Each row gives the Poisson's ratio, volume per atom, elastic constant C44 and Young's modulus of one of 14 crystals of two elements, as calculated with WC in GPAW.

```
crystal,structure,Poisson's ratio,volume per atom (Å³),C44 (GPa),Young's modulus (GPa)
Na3P,ReO3 type,0.2976,41.11,2.43,16.9
MgTe,zinc blende,0.3578,33.37,16.22,31.1
ZnTe,wurtzite,0.2971,27.78,19.60,62.0
BaS,rock salt,0.2605,32.02,18.43,66.8
Mg2Sn,antifluorite,0.2345,25.52,31.48,70.5
PbSe,rock salt,0.2690,28.31,16.72,75.7
Mg2Si,antifluorite,0.1764,21.15,45.65,108.8
LaS,rock salt,0.2962,24.57,22.68,110.8
VZn3,Cu3Au type,0.2675,13.38,96.80,186.9
ZnO,rock salt,0.3339,9.71,85.42,189.3
Mg2C,antifluorite,0.1613,13.32,56.62,192.2
MnFe,CsCl type,0.3133,10.81,173.96,288.1
GaN,rock salt,0.2215,9.58,212.92,420.2
TaC,rock salt,0.2269,11.01,180.44,558.1
```

The tendency is clear but not strict: a higher elastic constant C44 usually means a smaller volume per atom. The tendency fails for TaC and ZnO. Although TaC has the higher elastic constant C44 (180.44 GPa against 85.42 GPa), its volume per atom is larger (11.01 Å³ against 9.71 Å³). The largest volume per atom in the table belongs to Na3P (41.11 Å³), the smallest to GaN (9.58 Å³).